**The maximum gap near the Fermi level, change in volume per atom and distance to the site's neighbours of point defects in crystals that contain titanium**

Set out below are the maximum gap near the Fermi level, change in volume per atom and distance to the site's neighbours of 11 point defects in crystals that contain titanium. Every value was calculated with the unnamed plane-wave code, using PBEsol.

```
crystal	crystal structure	defect	max. gap near the Fermi level (eV)	change in volume (%)	mean distance to neighbours (Å)
SrTiO3	cubic perovskite	Cl-doped, cell of 40 atoms	1.764	3.29	2.243
Ti4Bi2O11	C2/m	Zr-doped, cell of 34 atoms	2.201	2.75	2.073
TiZnO3	R-3	Ag-doped, cell of 40 atoms	2.141	1.60	2.223
La2Ti2O7	Fd-3m	Sn-doped, cell of 44 atoms	3.037	1.22	2.074
Ti2GaPt2Sb	I-42d	Sc-doped, cell of 24 atoms	0.715	1.18	2.902
TiSiO4	P2	F-doped, cell of 36 atoms	3.787	0.98	1.928
Zr2HfTiO8	P2	S-doped, cell of 48 atoms	2.429	0.83	2.436
TiO2	P4_2/mnm	6.25% Ta, −1% biaxial strain in the (001) plane	1.946	0.47	1.969
BaTiO3	R3m	Rb-doped, cell of 45 atoms	2.307	0.06	2.862
ZrTiPb2O6	Pmm2	Tl-doped, cell of 40 atoms	1.987	-0.17	2.747
ZrHfTiGeO8	I-4	Nb-doped, cell of 48 atoms	2.966	-0.48	2.157
```

Knowing the change in volume per atom of a crystal in this set would tell one little about its maximum gap near the Fermi level.